Calculated values of Poisson's ratio, elastic constant C11 and elastic constant C44 for crystals of space group P3m1

The table lists the Poisson's ratio, elastic constant C11 and elastic constant C44 of 12 crystals of space group P3m1, calculated with PBEsol in the unnamed plane-wave code.

```
crystal,Poisson's ratio,C11 (GPa),C44 (GPa)
Al2InAs2P,0.28,126,32.05
Hg4Se3S,0.38,73,11.99
Hg3TeSeS,0.37,68,12.06
AlCuAg2,0.36,166,37.67
Al3SbAsP,0.27,122,31.63
TiCrSiC3,0.41,314,5.42
In6Sb3As2P,0.29,85,20.37
Zr2HfC2N,0.20,497,196.59
AlB5N6,0.19,733,185.33
NiCuRu,0.31,418,89.03
MgGePN,0.29,174,20.79
Ga3InSb2As2,0.27,99,25.53
```

Where the Poisson's ratio is higher, the elastic constant C44 is usually lower. Compared with Ga3InSb2As2, NiCuRu has a higher Poisson's ratio (0.31 against 0.27) but a higher elastic constant C44 (89.03 GPa against 25.53 GPa), contrary to the trend. The Poisson's ratio spans from 0.19 for AlB5N6 to 0.41 for TiCrSiC3.